### Crystals that contain copper: calculated formation energy, density of states near the Fermi level and volume per atom

Calculations with AM05, carried out in Quantum ESPRESSO 7.5, provide the formation energy, density of states near the Fermi level and volume per atom of the 7 crystals that contain copper listed below.

| crystal | formation energy (eV/atom) | DOS within 0.2 eV of the Fermi level (states/eV per atom) | volume per atom (Å³) |
|---|---|---|---|
| Al2CuPd (P-3m1) | -0.2803 | 0.448 | 15.6 |
| Al2CuAu (P-3m1) | -0.1781 | 0.384 | 16.4 |
| Al2CuPt (P-3m1) | -0.4132 | 0.396 | 15.8 |
| Cu3Au (Cu3Au type) | -0.0438 | 0.256 | 12.8 |
| Hf3CuN4 (Pm-3m) | -1.3230 | 0.286 | 11.0 |
| Al2CuAg (P-6m2) | -0.0940 | 0.237 | 14.7 |
| AlCu3 (Pm-3n) | -0.1487 | 0.263 | 12.1 |

The data indicate that formation energy and density of states near the Fermi level tend to move in opposite directions. A higher formation energy is mostly accompanied by a lower density of states near the Fermi level. One exception is Al2CuPd, compared with Hf3CuN4. Although the formation energy of Al2CuPd is higher (-0.2803 eV/atom against -1.3230 eV/atom), its density of states near the Fermi level (0.448 states/eV per atom) is higher than that of Hf3CuN4 (0.286 states/eV per atom). The formation energy ranges from -1.3230 eV/atom for Hf3CuN4 to -0.0438 eV/atom for Cu3Au.